Each row is one of 11 point defects in crystals that contain tellurium. The columns give the change in volume per atom and distance to the site's neighbours. These are calculated values, obtained with r2SCAN in the unnamed code.

| crystal | crystal structure | defect | change in volume (%) | mean distance to neighbours (Å) |
|---|---|---|---|---|
| CdHgTeS | P-4m2 | 25% Ga | −0.824 | 2.50 |
| HgTe | zinc blende | 6.25% I | 2.143 | 3.20 |
| In4Te3 | R-3m | 8.33% Cl | 0.655 | 3.21 |
| LaTe | rock salt | Hf-doped, cell of 32 atoms | −1.996 | 3.04 |
| Mg2ZnCd2HgTe6 | C2 | Bi-doped, cell of 36 atoms | 2.205 | 3.05 |
| MgCu2GeTe4 | I-42m | 25% As | −6.192 | 2.43 |
| CdHgTeSe | P3m1 | Al-doped, cell of 36 atoms | −0.338 | 2.59 |
| Cu2HgSiTe4 | I-42m | In-doped, cell of 32 atoms | 0.964 | 2.90 |
| TaTe4 | P4/mcc | V-doped, cell of 40 atoms | −0.146 | 2.85 |
| PbTe | rock salt | 3.7% Re | −1.585 | 2.79 |
| PdTe2 | CdI2 type | Se-doped, cell of 54 atoms | −0.451 | 2.60 |

In most cases, the change in volume per atom is larger where the distance to the site's neighbours is larger. This is a tendency, not a rule. One exception is Hf-doped LaTe. It has a larger distance to the site's neighbours than Al-doped CdHgTeSe (3.04 Å against 2.59 Å), but its change in volume per atom is smaller (−1.996 % against −0.338 %). A similar distance to the site's neighbours does not mean a similar change in volume per atom. Hf-doped LaTe and Bi-doped Mg2ZnCd2HgTe6 have 3.04 Å and 3.05 Å, but −1.996 % and 2.205 %.